**Maximum atomic spin moment and gap between filled and empty levels for a set of point defects in crystals that contain oxygen**

Listed here are 11 point defects in crystals that contain oxygen together with their maximum atomic spin moment and gap between filled and empty levels. The calculations used LDA+U as implemented in SIESTA 5.4.2. The structures used here had earlier been relaxed with PBE.

| crystal | crystal structure | defect | max. spin moment of an atom (μB) | gap between filled and empty levels (eV) |
|---|---|---|---|---|
| ZnBeO2 | P3m1 | Cu-doped, cell of 36 atoms | 0.661 | 0.71 |
| FeAgMo2O8 | P2 | O vacancy (site 1 of 4), cell of 23 atoms | 3.817 | 0.63 |
| MgZnH4O4 | – | Au-doped, sheet, cell of 40 atoms | 0.475 | 0.50 |
| NaCoO2 | R-3m | Co vacancy, cell of 27 atoms | 0.347 | 0.25 |
| CrAgO2 | R-3m | Hg-doped, cell of 28 atoms | 2.918 | 0.16 |
| NaFeO2 | C2/m | Zn-doped, cell of 32 atoms | 4.173 | 0.16 |
| BaTiO3 | C222_1 | Ti-on-Ba antisite (site 1 of 2), cell of 30 atoms | 0.940 | 0.04 |
| LiCuAg6O4 | I222 | N-doped, cell of 24 atoms | 0.346 | 0.02 |
| SrTiO3 | cubic perovskite | Cr-doped, cell of 40 atoms | 2.322 | 0.00 |
| MnSiO4 | Cmmm | Fe-doped, cell of 36 atoms | 3.534 | 0.00 |
| Li2Mn3CdO8 | R-3m | Li vacancy, cell of 27 atoms | 3.133 | 0.00 |

The maximum atomic spin moment and the gap between filled and empty levels of these crystals vary independently, as far as the table shows. Maximum atomic spin moment ranges from 0.346 μB for N-doped LiCuAg6O4 up to 4.173 μB for Zn-doped NaFeO2.